Computed mean nearest-neighbour distance and formation energy of crystals of space group P4/mmm that contain silicon

Calculations with PET-OMat-S in UPET gave the mean nearest-neighbour distance and formation energy shown here. The table contains 8 crystals of space group P4/mmm that contain silicon. The mean atomic mass follows directly from the formula of each crystal.

```
crystal,mean atomic mass (u),mean nearest-neighbour distance (Å),formation energy (eV/atom)
WMoSi4,65,2.606,-0.410
VW2MoSi8,62,2.576,-0.395
RuSi2,52,2.391,-0.409
NbCoSi2,52,2.579,-0.282
Nb5WSi4,76,2.749,-0.219
HfTaSi2,104,2.616,-0.304
Co2PtSi3,66,2.464,-0.312
MnSi2,37,2.350,-0.107
```

The mean atomic mass and the mean nearest-neighbour distance tend to rise together. Where the mean atomic mass is higher, the mean nearest-neighbour distance is mostly larger too. Against the trend, the mean nearest-neighbour distance of Co2PtSi3 is smaller than that of NbCoSi2, at 2.464 Å against 2.579 Å. This holds although the mean atomic mass of Co2PtSi3 is higher, at 66 u against 52 u.